For each of 19 crystals of space group Cm, the table gives the density, effective hole mass and formation energy as calculated with r2SCAN in VASP.

<table>
<tr><th>crystal</th><th>density (g/cm³)</th><th>hole mass (mₑ)</th><th>formation energy (eV/atom)</th></tr>
<tr><td>Ag2HgSiTe3Se</td><td>6.25</td><td>0.18</td><td>-0.18</td></tr>
<tr><td>MgCd2HgTe2S2</td><td>5.39</td><td>0.27</td><td>-0.68</td></tr>
<tr><td>AlGaIn2Sb4</td><td>5.27</td><td>0.07</td><td>-0.24</td></tr>
<tr><td>Zn2SnTe2Se</td><td>5.36</td><td>0.43</td><td>-0.40</td></tr>
<tr><td>K2Na2H4SeS3</td><td>2.00</td><td>0.96</td><td>-0.82</td></tr>
<tr><td>Ga5SbAs3P</td><td>5.17</td><td>0.12</td><td>-0.40</td></tr>
<tr><td>CdHgPbTe2Se</td><td>7.00</td><td>0.61</td><td>-0.41</td></tr>
<tr><td>Y2ScAlN4</td><td>5.05</td><td>0.64</td><td>-1.74</td></tr>
<tr><td>Ta2O5</td><td>8.15</td><td>2.23</td><td>-3.06</td></tr>
<tr><td>MgZn4CdTe6</td><td>5.28</td><td>0.34</td><td>-0.63</td></tr>
<tr><td>ZrSi2Ge4SnO16</td><td>5.79</td><td>1.48</td><td>-2.27</td></tr>
<tr><td>Al6GaAs6N</td><td>4.01</td><td>0.35</td><td>-0.62</td></tr>
<tr><td>Mg2ZnCd3O6</td><td>5.42</td><td>0.71</td><td>-1.82</td></tr>
<tr><td>GeC7</td><td>4.53</td><td>0.52</td><td>0.69</td></tr>
<tr><td>AlGaIn8As10</td><td>5.38</td><td>0.06</td><td>-0.41</td></tr>
<tr><td>In2AsP</td><td>5.14</td><td>0.09</td><td>-0.38</td></tr>
<tr><td>Al2AsP</td><td>3.07</td><td>0.32</td><td>-0.68</td></tr>
<tr><td>Li2HgSnSe3S</td><td>4.94</td><td>0.46</td><td>-0.82</td></tr>
<tr><td>Zn2BeHg3S6</td><td>5.95</td><td>0.35</td><td>-0.54</td></tr>
</table>

The formation energy and the effective hole mass broadly run in opposite directions: crystals with a higher formation energy generally have a smaller effective hole mass. For GeC7 and MgCd2HgTe2S2 the order is different: GeC7 has the higher formation energy (0.69 eV/atom versus -0.68 eV/atom), while its effective hole mass (0.52 mₑ) is larger than that of MgCd2HgTe2S2 (0.27 mₑ). CdHgPbTe2Se relative to Al2AsP is a further case. Its formation energy is higher (-0.41 eV/atom and -0.68 eV/atom respectively), whereas its effective hole mass is larger (0.61 mₑ and 0.32 mₑ respectively). The 3 crystals that contain oxygen have a mean effective hole mass of 1.47 mₑ, against 0.36 mₑ for the others. The effective hole mass of Ta2O5 is the largest in the table, at 2.23 mₑ, and that of AlGaIn8As10 the smallest, at 0.06 mₑ.